Listed here are the distance to the site's neighbours and maximum atomic spin moment of 14 point defects in crystals that contain oxygen, each value calculated with PBE in VASP.

| crystal | crystal structure | defect | mean distance to neighbours (Å) | max. spin moment of an atom (μB) |
|---|---|---|---|---|
| La2O3 | P-3m1 | N-doped, cell of 30 atoms | 2.7741 | 0.4 |
| SnSiO4 | C222_1 | In-doped, cell of 24 atoms | 2.0562 | 0.2 |
| MgZnO2 | P3m1 | N-doped, cell of 48 atoms | 2.0213 | 0.4 |
| Y2O3 | R-3c | Ti-doped, cell of 30 atoms | 2.1315 | 0.8 |
| AlGaO3 | C2/m | 25% Zn | 1.9358 | 0.2 |
| NaV2O4 | P2/m | Li-doped, cell of 28 atoms | 2.3859 | 1.5 |
| Bi2SeO2 | I4/mmm | As-doped, cell of 25 atoms | 3.5829 | 0.2 |
| WO3 | ReO3 type | 4.17% N | 1.9320 | 0.4 |
| In2CdO4 | spinel | Au-doped, cell of 28 atoms | 2.2550 | 0.5 |
| CoPdO2 | R-3m | 25% N | 1.8776 | 0.4 |
| Au2O3 | Fdd2 | 8.33% N | 1.9612 | 0.6 |
| FeH4Cl2O2 | C2/m | 25% N | 1.0224 | 3.8 |
| LaFe2BiO6 | R3 | Co-doped, cell of 30 atoms | 2.0473 | 3.7 |
| Al2O3 | Pnnm | 8.33% P | 2.2687 | 0.3 |

Of the crystals listed, As-doped Bi2SeO2 has the largest distance to the site's neighbours (3.5829 Å) and FeH4Cl2O2 with 25% N the smallest distance to the site's neighbours (1.0224 Å). There is no clear tendency linking the maximum atomic spin moment with the distance to the site's neighbours among these crystals.